Band gap and electron affinity of films with (110) faces

This table gathers calculated band gap and electron affinity for 6 films with (110) faces. The calculations were done in Quantum ESPRESSO 7.5 with HSE06. All structures used here had first been relaxed with PBEsol.

```
crystal    crystal structure             film  band gap (eV)  electron affinity (eV)
NaCl(110)          rock salt           11.9 Å          5.590                    1.59
RbBr(110)          rock salt           14.5 Å          4.898                    1.35
KHS(110)              Pmc2_1            4.1 Å          3.854                    1.11
AlP(110)         zinc blende            3.9 Å          3.052                    3.53
BP(110)          zinc blende           11.2 Å          1.035                    5.07
Si(110)                 Ia-3  9.3 Å, H-capped          0.986                    3.86
```

Crystals with a larger band gap mostly have a smaller electron affinity. Not every pair fits. NaCl(110) has a band gap of 5.590 eV and KHS(110) one of 3.854 eV, so the band gap of NaCl(110) is larger, but the electron affinity of NaCl(110) is larger: 1.59 eV, compared with 1.11 eV for KHS(110). The electron affinity spans from 1.11 eV for KHS(110) to 5.07 eV for BP(110).